The values in the table are not measured but calculated: minimum direct gap and formation energy for 14 crystals that contain phosphorus, obtained with PBEsol in VASP. The mean atomic mass in the table is simply derived from the formula of each crystal.

```
crystal	minimum direct gap (eV)	formation energy (eV/atom)	mean atomic mass (u)
AlInP2 (F-43m)	1.179	-0.3648	51
LiMgPO4 (Pnma)	5.533	-2.6573	18
Al4Ga2As5P (P3m1)	0.992	-0.4028	54
GaIn2BP4 (Pm)	0.265	-0.0935	54
TaPO5 (C2/c)	3.637	-2.6673	42
In6AsP5 (P-4m2)	0.377	-0.1975	77
GaPN2O (Cm)	3.796	-0.9549	29
MnP4 (P-1)	0.601	-0.4742	36
Bi4PBrO4 (C2/m)	0.235	-0.9692	101
Ga3As2P (Pmn2_1)	0.790	-0.3366	65
B3Sb2P (I-4m2)	0.285	0.2233	51
Ga8AsP7 (Cm)	0.848	-0.2603	53
Ba3Na3BiP2 (P-6)	0.454	-0.7567	84
Ga3SbP2 (Imm2)	0.643	-0.2692	65
```

Here the mean atomic mass and the minimum direct gap tend to move in opposite directions. Check Ga3As2P and B3Sb2P for yourself. Ga3As2P has the higher mean atomic mass (65 u, against 51 u for B3Sb2P), yet its minimum direct gap (0.790 eV) is larger than that of B3Sb2P (0.285 eV). Likewise, Al4Ga2As5P and MnP4 do not follow the tendency. For Al4Ga2As5P we find a mean atomic mass of 54 u and a minimum direct gap of 0.992 eV, for MnP4 a mean atomic mass of 36 u and a minimum direct gap of 0.601 eV. So Al4Ga2As5P has the higher mean atomic mass, while its minimum direct gap is larger.